Crystals of three elements, calculated formation energy, density and volume per atom

Below are the formation energy, density and volume per atom of 14 crystals of three elements, as calculated using HSE06 in the unnamed code.

| crystal | structure | formation energy (eV/atom) | density (g/cm³) | volume per atom (Å³) |
|---|---|---|---|---|
| Ta4NbMo | C2/m | −0.0810 | 14.339 | 17.61 |
| TaGaO4 | P2/c | −2.5326 | 8.221 | 10.59 |
| Zn6Se5S | C2/m | −0.5571 | 6.118 | 18.53 |
| CaWO4 | I4_1/a | −2.6665 | 6.055 | 13.16 |
| ZrGe2O6 | P-31m | −2.3107 | 5.905 | 10.39 |
| Y3GaO | Pm-3m | −1.4722 | 5.692 | 20.56 |
| Ti3MoSi2 | Fmm2 | −0.6864 | 5.500 | 14.88 |
| La2PO2 | I4/mmm | −2.6676 | 5.435 | 20.82 |
| MgCd2Te3 | Pm | −0.7458 | 5.023 | 34.82 |
| Mn3CdTe4 | P-43m | −0.6876 | 4.880 | 33.50 |
| B4As3P | Cm | −0.1913 | 4.756 | 13.05 |
| Ga3In2P5 | R3m | −0.4091 | 4.385 | 22.48 |
| Sr3GaO | Pm-3m | −1.2410 | 4.264 | 27.15 |
| CaAl2Te4 | P-42m | −0.8388 | 3.882 | 36.93 |

The data suggest that the density is generally lower for crystals with a larger volume per atom. Compare Y3GaO with B4As3P: volume per atom 20.56 Å³ against 13.05 Å³, density 5.692 g/cm³ against 4.756 g/cm³. Here the larger volume per atom comes with a higher density, contrary to the tendency. Although Y3GaO has more volume per atom than B4As3P, it is denser. The reason is its higher mean atomic mass, 70 u compared with 37 u. The 3 crystals that contain tellurium have a mean volume per atom of 35.08 Å³, against 17.20 Å³ for the remainder. For volume per atom, the extremes are CaAl2Te4 at 36.93 Å³ and ZrGe2O6 at 10.39 Å³, the former being the largest and the latter the smallest in the table.